Crystals that contain titanium: mean nearest-neighbour distance, shear modulus, band gap and bulk modulus

Using vdW-DF-cx in SIESTA 5.4.2, we calculated the mean nearest-neighbour distance, shear modulus, band gap and bulk modulus of 6 crystals that contain titanium, and the results are listed below.

| crystal | mean nearest-neighbour distance (Å) | shear modulus (GPa) | band gap (eV) | bulk modulus (GPa) |
|---|---|---|---|---|
| TiSnF8 (Cmmm) | 1.893 | 39.68 | 3.77 | 50.04 |
| HfTiO4 (I4_1md) | 1.971 | 97.93 | 2.35 | 223.18 |
| TiO2 (I4_1/amd) | 1.936 | 57.51 | 2.04 | 182.29 |
| TiO2 (fluorite) | 2.079 | 83.61 | 1.14 | 263.92 |
| ZrTiGe2 (P4/mmm) | 2.660 | 39.42 | 0.00 | 114.43 |
| TiN (rock salt) | 2.113 | 198.12 | 0.00 | 290.16 |

There is a general tendency for the band gap to be smaller in crystals whose mean nearest-neighbour distance is larger. Counterexample: HfTiO4, mean nearest-neighbour distance 1.971 Å, band gap 2.35 eV, against TiO2 (I4_1/amd), mean nearest-neighbour distance 1.936 Å, band gap 2.04 eV. The mean nearest-neighbour distance is larger for HfTiO4, the band gap larger.